Mean nearest-neighbour distance, formation energy and lattice parameter b of crystals of space group Ama2 that contain silver

The mean nearest-neighbour distance, formation energy and lattice parameter b given here for 8 crystals of space group Ama2 that contain silver are results of PBEsol calculations run in VASP. The mean atomic mass is given by the composition and needs no calculation.

\begin{tabular}{lrrrr}
\hline
crystal & mean nearest-neighbour distance (Å) & mean atomic mass (u) & formation energy (eV/atom) & b (Å) \\
\hline
Ag2HgSnS4 & 2.45 & 82.9 & -0.23 & 8.2011 \\
Ag2AuSn & 2.90 & 132.9 & -0.07 & 10.3428 \\
CuAgHgGeSe4 & 2.43 & 95.1 & -0.14 & 8.2004 \\
MgAg2SnTe4 & 2.74 & 108.6 & -0.26 & 9.0521 \\
In2CuAgS4 & 2.34 & 66.2 & -0.42 & 7.9129 \\
AgRu & 2.61 & 104.5 & 0.59 & 9.4330 \\
CoCuAg2 & 2.56 & 84.6 & 0.30 & 9.5495 \\
CdAg2SiSe4 & 2.41 & 84.0 & -0.32 & 8.3914 \\
\hline
\end{tabular}

A larger lattice parameter b mostly goes with a larger mean nearest-neighbour distance in this table. The tendency does not hold for CoCuAg2 and MgAg2SnTe4. Although CoCuAg2 has a larger lattice parameter b, 9.5495 Å against 9.0521 Å, its mean nearest-neighbour distance of 2.56 Å is smaller than the 2.74 Å of MgAg2SnTe4. The largest lattice parameter b in the table belongs to Ag2AuSn, at 10.3428 Å, and the smallest to In2CuAgS4, at 7.9129 Å.